**Band gaps for a set of crystals that contain silicon**

The following 12 crystals that contain silicon were calculated with DD-r2SCANH in VASP 6.6.1, and the table gives their band gaps. The crystal structures had been relaxed with HSE06 before these calculations. The mean atomic mass requires no calculation beyond the formula of each crystal.

```json
[
  {"crystal": "SiPb6O8", "structure": "F-43m", "band gap (eV)": 3.79, "mean atomic mass (u)": 93.3},
  {"crystal": "Nb2Co2SiGe", "structure": "P-4m2", "band gap (eV)": 1.38, "mean atomic mass (u)": 67.4},
  {"crystal": "ZnSiAs2", "structure": "I-42d", "band gap (eV)": 1.79, "mean atomic mass (u)": 60.8},
  {"crystal": "SiGe", "structure": "zinc blende", "band gap (eV)": 1.11, "mean atomic mass (u)": 50.4},
  {"crystal": "MgMnCu4Si2S8", "structure": "Pm", "band gap (eV)": 2.86, "mean atomic mass (u)": 40.4},
  {"crystal": "SiGe6O8", "structure": "F-43m", "band gap (eV)": 4.18, "mean atomic mass (u)": 39.5},
  {"crystal": "MgCu2SiS4", "structure": "Pmn2_1", "band gap (eV)": 3.33, "mean atomic mass (u)": 38.5},
  {"crystal": "SiS2", "structure": "I-42d", "band gap (eV)": 4.96, "mean atomic mass (u)": 30.7},
  {"crystal": "CaSiO3", "structure": "cubic perovskite", "band gap (eV)": 7.34, "mean atomic mass (u)": 23.2},
  {"crystal": "MgSiO3", "structure": "Cmcm", "band gap (eV)": 8.91, "mean atomic mass (u)": 20.1},
  {"crystal": "Si3N4", "structure": "P31c", "band gap (eV)": 7.19, "mean atomic mass (u)": 20.0},
  {"crystal": "SiO2", "structure": "P3_221", "band gap (eV)": 10.32, "mean atomic mass (u)": 20.0}
]
```

Of the crystals listed, SiO2 has the largest band gap, at 10.32 eV, and SiGe the smallest, at 1.11 eV. The band gap and the mean atomic mass broadly move in opposite directions: a larger band gap usually comes with a lower mean atomic mass.

A counterexample is SiPb6O8 against SiGe: its band gap is larger (3.79 eV against 1.11 eV), but its mean atomic mass of 93.3 u is higher than the 50.4 u of SiGe. A mean band gap of 6.91 eV is found for the 5 crystals that contain oxygen, and one of 3.23 eV for the rest.